Here we have 11 point defects in crystals that contain gallium. For each one the table gives the maximum gap near the Fermi level and maximum shift of a host atom. These are calculated values, from PBEsol runs in VASP.

| crystal | crystal structure | defect | max. gap near the Fermi level (eV) | max. shift of a host atom (Å) |
|---|---|---|---|---|
| Y2GaN3 | P3m1 | Y vacancy (site 2 of 2), cell of 23 atoms | 0.244 | 0.212 |
| Ga3InB2P6 | P3m1 | H interstitial, cell of 37 atoms | 0.253 | 0.669 |
| AlGaInN3 | P3m1 | Ga interstitial, cell of 37 atoms | 0.284 | 0.734 |
| Ga2In3AsP4 | R3m | As-on-P antisite (site 3 of 4), cell of 30 atoms | 0.380 | 0.069 |
| AlGaInAs3 | Cm | Al-on-Ga antisite (site 2 of 2), cell of 24 atoms | 0.391 | 0.006 |
| GaInP2 | R3m | Ga-on-In antisite, cell of 28 atoms | 0.714 | 0.148 |
| Ga3InN4 | P3m1 | N vacancy (site 1 of 4), cell of 31 atoms | 1.177 | 0.152 |
| Al2Ga3InN6 | P3m1 | In-on-Ga antisite (site 2 of 3), cell of 36 atoms | 1.177 | 0.158 |
| ScGaN2 | P3m1 | N vacancy (next to 3 Ga and 1 Sc), cell of 35 atoms | 1.319 | 0.148 |
| Al2GaInO6 | R3 | Al interstitial, cell of 41 atoms | 2.306 | 0.940 |
| GaAlN2 | P3m1 | Al-on-Ga antisite, −2% biaxial strain in the (0001) plane, cell of 36 atoms | 3.029 | 0.053 |

In this set, the Al-on-Ga antisite in GaAlN2 has the largest maximum gap near the Fermi level: 3.029 eV. The Y vacancy in Y2GaN3 lies at the other end, with 0.244 eV. Now compare maximum gap near the Fermi level and maximum shift of a host atom. In this table there is no clear relation between them. Now group the crystals. Take the 3 that contain phosphorus. Their maximum gap near the Fermi level averages 0.449 eV. For the rest, the average is 1.241 eV.